### Crystals of space group Immm and their calculated maximum zone-centre phonon frequency without LO shift, band gap, longitudinal speed of sound and Poisson's ratio

The maximum zone-centre phonon frequency without LO shift, band gap, longitudinal speed of sound and Poisson's ratio of 12 crystals of space group Immm are listed in the table below. All values were calculated at the PBEsol level with VASP.

```
crystal	max. phonon at Γ, no LO shift (cm⁻¹)	band gap (eV)	longitudinal speed of sound (km/s)	Poisson's ratio
Hf3GeO8	815	2.2	6.45	0.296
ZrNb2CN2	674	0.0	7.94	0.275
ZrHf2C3	635	0.0	6.75	0.203
Y2Sc3N5	625	0.0	8.63	0.202
AlGa2N3	605	1.3	8.57	0.218
YSc2N3	549	0.0	8.83	0.200
K2MgO2	499	1.1	4.92	0.368
Ba2CuO3	469	0.0	4.80	0.308
KNi2Sb2P2	427	0.0	4.57	0.345
Cs2PtS2	346	1.1	3.10	0.293
Sc2TeS2	331	0.5	4.98	0.249
NbPd2	200	0.0	5.54	0.325
```

In most cases, the Poisson's ratio is lower where the longitudinal speed of sound is higher. Contrary to this tendency, K2MgO2 has a higher longitudinal speed of sound than Cs2PtS2 (4.92 km/s against 3.10 km/s), while its Poisson's ratio is higher (0.368 against 0.293). Among the crystals considered, K2MgO2 has the highest Poisson's ratio, at 0.368, while the lowest Poisson's ratio, 0.200, is obtained for YSc2N3.